The table collects r2SCAN results from VASP for the density of states near the Fermi level, net spin moment per atom and degree of spin polarisation near the Fermi level of 7 crystals of three elements. A note on structures. These were relaxed with PBEsol before the calculations here. Do not count the mean atomic mass among the results. You can work it out from the formula.

| crystal | DOS within 0.2 eV of the Fermi level (states/eV per atom) | net moment per atom (μB) | mean atomic mass (u) | degree of spin polarisation (%) |
|---|---|---|---|---|
| ErNiSb (half-Heusler) | 2.06 | 1.00 | 115.90 | 98.93 |
| GaCoRe2 (Heusler) | 1.13 | 0.39 | 125.27 | 50.31 |
| Co2NiPt (P3m1) | 0.73 | 1.20 | 92.91 | 58.26 |
| Fe4Te3S (Pmm2) | 0.65 | 1.23 | 79.78 | 16.42 |
| Mn2PCl (R-3m) | 0.57 | 1.63 | 44.08 | 30.63 |
| K2OsBr6 (Fm-3m) | 0.53 | 0.22 | 83.09 | 100.00 |
| SrVO3 (cubic perovskite) | 0.28 | 0.20 | 37.31 | 87.55 |

Which crystal has the largest net spin moment per atom? It is Mn2PCl, at 1.63 μB. The smallest belongs to SrVO3, at 0.20 μB. Now compare degree of spin polarisation near the Fermi level and net spin moment per atom. Crystals with a higher degree of spin polarisation near the Fermi level mostly have a smaller net spin moment per atom. This is a tendency, not a strict rule. The trend does not hold for every pair. Compare ErNiSb with GaCoRe2. The degree of spin polarisation near the Fermi level of ErNiSb is 98.93 %, that of GaCoRe2 is 50.31 %. But the net spin moment per atom of ErNiSb is larger, at 1.00 μB against 0.39 μB. Compare ErNiSb and K2OsBr6. Their degree of spin polarisation near the Fermi level is nearly the same: 98.93 % and 100.00 %. Their net spin moment per atom is clearly not: 1.00 μB and 0.22 μB.